For 7 crystals of space group P3m1, the volume per atom and longitudinal speed of sound were calculated with PET-MAD-S 1.6 in UPET. The results are listed in the table below. Unlike the calculated properties, the mean atomic mass requires nothing beyond the formula.

| crystal | mean atomic mass (u) | volume per atom (Å³) | longitudinal speed of sound (km/s) |
|---|---|---|---|
| CdSnPbTe3 | 137 | 31.81 | 3.0 |
| Ga2BSb3 | 86 | 25.08 | 4.4 |
| B3AsPN | 25 | 10.46 | 9.0 |
| Ti2AlAg | 58 | 16.91 | 4.6 |
| Al2Ga2SbAs3 | 67 | 24.35 | 4.9 |
| Al2InSbP2 | 59 | 25.01 | 5.2 |
| CuAgRhIr | 117 | 14.30 | 4.5 |

Sorted by longitudinal speed of sound, the crystals fall roughly into the reverse order by mean atomic mass. A higher longitudinal speed of sound usually comes with a lower mean atomic mass. The tendency does not hold for Al2Ga2SbAs3 and Ti2AlAg. The longitudinal speed of sound of Al2Ga2SbAs3, 4.9 km/s, is higher than that of Ti2AlAg, 4.6 km/s, but its mean atomic mass, 67 u, is higher than the 58 u of Ti2AlAg. No crystal in the table exceeds the longitudinal speed of sound of B3AsPN, which is 9.0 km/s, and none falls below that of CdSnPbTe3, which is 3.0 km/s.